Using SevenNet-0 as implemented in SevenNet 0.13.0, the maximum shift of a host atom and defect formation energy were calculated for 10 point defects in crystals that contain oxygen. The results are shown below.

```
crystal    crystal structure                                               defect  max. shift of a host atom (Å)  defect formation energy (eV)
MgZn2O3               Cmc2_1            O vacancy (site 3 of 3), cell of 23 atoms                           0.23                         5.048
Ti3NbO8                 Cmmm            O vacancy (site 3 of 3), cell of 23 atoms                           0.33                         4.854
ZnAl4CdO8              F-43m                     H interstitial, cell of 29 atoms                           0.65                         1.850
Li2TaNbO6                 R3                  Nb-on-Ta antisite, cell of 40 atoms                           0.03                         1.170
YTaO4                   P2/c            O vacancy (3-fold site), cell of 23 atoms                           0.14                         6.944
SrTiO3      cubic perovskite                  Ti-on-Sr antisite, cell of 40 atoms                           0.05                         4.553
LaYO3                   P3m1                    La interstitial, cell of 31 atoms                           0.49                         4.622
MgZnO2                  R-3m           O vacancy (next to 6 Mg), cell of 31 atoms                           0.04                         7.359
YAlO3                   Imma            O vacancy (5-fold site), cell of 39 atoms                           0.08                         8.125
ZrTiO4                Pmc2_1  O vacancy (next to 1 Ti and 2 Zr), cell of 23 atoms                           0.50                         5.830
```

The defect formation energy ranges from 1.170 eV for the Nb-on-Ta antisite in Li2TaNbO6 up to 8.125 eV for the O vacancy in YAlO3. In this table, the maximum shift of a host atom and the defect formation energy show no clear relation. Averaged over the 3 crystals that contain yttrium, the defect formation energy is 6.564 eV, against 4.381 eV for the remaining crystals.

All defects here are neutral. Their energies refer to atoms exchanged with the pure elements.